## Results: maximum atomic spin moment and gap between filled and empty levels of nitrogen-doped crystals

All 10 nitrogen-doped crystals in the table were calculated in Quantum ESPRESSO 7.5 with PBE, and the maximum atomic spin moment and gap between filled and empty levels given are the resulting values.

```
crystal  crystal structure                                                              defect  max. spin moment of an atom (μB)  gap between filled and empty levels (eV)
LaBO3               P2_1/m                                           N-doped, cell of 30 atoms                              0.37                                       1.1
SnSiO4                P2_1                                           N-doped, cell of 24 atoms                              0.55                                       1.0
ZrSiO4            I4_1/amd                                           N-doped, cell of 36 atoms                              0.51                                       0.7
V2O5                  Pnma                                           N-doped, cell of 28 atoms                              0.45                                       0.6
MgO                 I4/mmm  N-doped, −1.2% biaxial strain in the (001) plane, cell of 32 atoms                              0.56                                       0.3
PbTiO3                Cmm2    N-doped, +1% biaxial strain in the (110) plane, cell of 30 atoms                              0.53                                       0.3
Mg5ZnO6               C2/m                                           N-doped, cell of 24 atoms                              0.48                                       0.0
WO3                 P4/nmm                                           N-doped, cell of 32 atoms                              0.39                                       0.0
LaHO                P4/nmm                                           N-doped, cell of 24 atoms                              0.58                                       0.0
ZnO               wurtzite                                           N-doped, cell of 36 atoms                              0.30                                       0.0
```

In this set, N-doped ZnO has the smallest maximum atomic spin moment, at 0.30 μB, and N-doped LaHO the largest maximum atomic spin moment, at 0.58 μB. Set against each other, the gap between filled and empty levels and the maximum atomic spin moment of these crystals show no clear connection.